The table lists the maximum gap near the Fermi level and distance to the site's neighbours of 9 point defects in crystals that contain silicon, calculated with PBEsol in VASP.

```
crystal,crystal structure,defect,max. gap near the Fermi level (eV),mean distance to neighbours (Å)
RuSi,P2_13,"P-doped, cell of 32 atoms",0.24,2.7076
Si3GeC4,P3m1,"N-doped, cell of 32 atoms",1.13,1.9322
SiGeSnN4,Cm,"In-doped, cell of 28 atoms",0.96,2.1626
ZnSiO3,R32,"Cd-doped, cell of 40 atoms",2.88,2.0981
Si7Ge,Pmm2,"P-doped, cell of 32 atoms",0.35,2.3323
VCoSi,I-4m2,"12.5% Ni, −1% biaxial strain in the (001) plane",0.56,2.3341
Si3Ge3As2P4,–,"Sn-doped, sheet, cell of 36 atoms",0.75,2.7120
Si3Ge3N8,P-6,"Ga-doped, cell of 28 atoms",3.18,1.8819
SiC5,P3m1,"As-doped, +0.75% biaxial strain in the (0001) plane, cell of 54 atoms",0.75,1.9049
```

Distance to the site's neighbours and maximum gap near the Fermi level mostly run opposite: a larger distance to the site's neighbours usually comes with a smaller maximum gap near the Fermi level. Sn-doped Si3Ge3As2P4 goes against this: its distance to the site's neighbours is larger than that of P-doped Si7Ge (2.7120 Å against 2.3323 Å), yet its maximum gap near the Fermi level is larger (0.75 eV against 0.35 eV).

Sn-doped Si3Ge3As2P4 has the largest distance to the site's neighbours in the table, 2.7120 Å, and Ga-doped Si3Ge3N8 the smallest distance to the site's neighbours, 1.8819 Å. With 1.8819 Å and 1.9049 Å, Ga-doped Si3Ge3N8 and As-doped SiC5 are close in distance to the site's neighbours, while their maximum gap near the Fermi level is clearly apart (3.18 eV and 0.75 eV).